**Calculated density of states near the Fermi level and formation energy for crystals that contain zirconium**

Below you'll find density of states near the Fermi level and formation energy of 15 crystals that contain zirconium, as calculated with r2SCAN in GPAW. Unlike the other columns, the mean atomic mass follows from the formula alone.

| crystal | structure | DOS within 0.2 eV of the Fermi level (states/eV per atom) | formation energy (eV/atom) | mean atomic mass (u) |
|---|---|---|---|---|
| ZrHf3N4 | C2/m | 0.3 | -1.907 | 85.3 |
| Zr4CN3 | Cmmm | 0.3 | -1.773 | 52.4 |
| ZrNb2CN2 | Immm | 0.3 | -1.246 | 52.8 |
| Zr2Ta3NbN3 | Cm | 0.3 | -1.168 | 95.6 |
| ZrHfC2 | R-3m | 0.1 | -1.104 | 73.4 |
| ZrMoS4 | Cmmm | 0.8 | -1.056 | 52.6 |
| ZrTi2VC4 | C2/m | 0.3 | -0.848 | 35.7 |
| Zr2TiNbSi4 | Pm | 0.4 | -0.824 | 54.4 |
| ZrHf5C2 | C2 | 0.6 | -0.509 | 126.0 |
| ZrTaWSi6 | P2 | 0.3 | -0.391 | 69.4 |
| ZrTi2WSi4 | Pmm2 | 0.5 | -0.357 | 60.4 |
| ZrCd3 | I4/mmm | 0.4 | -0.098 | 107.1 |
| ZrVW | Imma | 1.2 | -0.078 | 108.7 |
| Zr2Fe | I4/mcm | 0.9 | 0.033 | 79.4 |
| ZrNbFe2 | Amm2 | 1.0 | 0.260 | 74.0 |

ZrNbFe2 has the highest formation energy here (0.260 eV/atom), and ZrHf3N4 the lowest (-1.907 eV/atom). Crystals with a higher formation energy mostly have a higher density of states near the Fermi level as well, though not in every case. ZrTaWSi6 goes against this: its formation energy is higher than that of ZrMoS4 (-0.391 eV/atom against -1.056 eV/atom), yet its density of states near the Fermi level is lower, 0.3 states/eV per atom against 0.8 states/eV per atom. Mean formation energy: -1.523 eV/atom for the 4 crystals that contain nitrogen, -0.452 eV/atom for all the others.